### Films with (001) faces: work function, surface energy and mean nearest-neighbour distance

The table lists the work function, surface energy and mean nearest-neighbour distance of 12 films with (001) faces, calculated with r2SCAN in the unnamed code.

```
crystal       crystal structure    film  work function (eV)  surface energy (J/m²)  mean nearest-neighbour distance (Å)
ThSb(001)             rock salt  12.6 Å               3.449                   0.66                               3.1543
TiSi(001)                  Pnma  12.4 Å               4.106                   2.59                               2.4584
TiC(001)              rock salt  10.7 Å               4.597                   1.79                               2.1243
Ir(001)                     fcc   3.8 Å               5.823                   3.13                               2.5814
ThN(001)              rock salt  10.2 Å               2.544                   1.22                               2.3990
InP(001)              rock salt  10.9 Å               4.774                   0.42                               2.6935
Al5Ag(001)                 P2/m  20.8 Å               4.048                   0.90                               2.8095
Sr2AlO4(001)             I4/mmm  18.7 Å               4.234                   0.67                               2.0902
HfTi4N4(001)               I4/m   4.2 Å               2.672                   1.62                               2.0790
YGe3(001)                  Cmcm   5.8 Å               4.103                   1.08                               2.6039
RuP3(001)                   P-1   3.6 Å               5.181                   1.47                               2.2274
Zr2Ag(001)               I4/mmm   6.0 Å               3.657                   2.46                               2.9674
```

In this set, knowing the surface energy gives no useful indication of the work function. The work function ranges from 2.544 eV for ThN(001) to 5.823 eV for Ir(001).